Mean nearest-neighbour distance, band gap and density of crystals that contain boron

Listed here are 11 crystals that contain boron together with their mean nearest-neighbour distance, band gap and density. The values come from PBE+D3 calculations run in CP2K.

| crystal | structure | mean nearest-neighbour distance (Å) | band gap (eV) | density (g/cm³) |
|---|---|---|---|---|
| AlBSb2 | P3m1 | 2.4222 | 0.000 | 4.886 |
| In4B4As3P5 | Pmm2 | 2.2090 | 0.000 | 4.865 |
| GaBAs2 | R3m | 2.1891 | 0.225 | 5.186 |
| GaBPN | P3m1 | 1.7806 | 0.504 | 4.389 |
| B2PN | P-4m2 | 1.7337 | 0.532 | 3.192 |
| AlBP2 | Pmn2_1 | 2.0718 | 0.570 | 2.646 |
| AlBSbAs | R3m | 2.2461 | 0.797 | 4.640 |
| MgB2C2 | P-3m1 | 1.7879 | 2.122 | 3.148 |
| AlB5N6 | P-62m | 1.4888 | 3.379 | 2.300 |
| BAsO4 | I-4 | 1.5253 | 4.363 | 3.570 |
| BPO4 | P3_121 | 1.4866 | 7.128 | 3.002 |

Crystals with a larger band gap tend to have a smaller mean nearest-neighbour distance. For AlBSbAs and GaBPN, the relation is reversed. The band gap of AlBSbAs is larger (0.797 eV against 0.504 eV), but its mean nearest-neighbour distance is larger (2.2461 Å against 1.7806 Å). The band gaps here come from PBE+D3, which usually underestimates them compared with measurement. Not all of these crystals have necessarily been made. Calculations like these cannot tell, and some exist only on paper.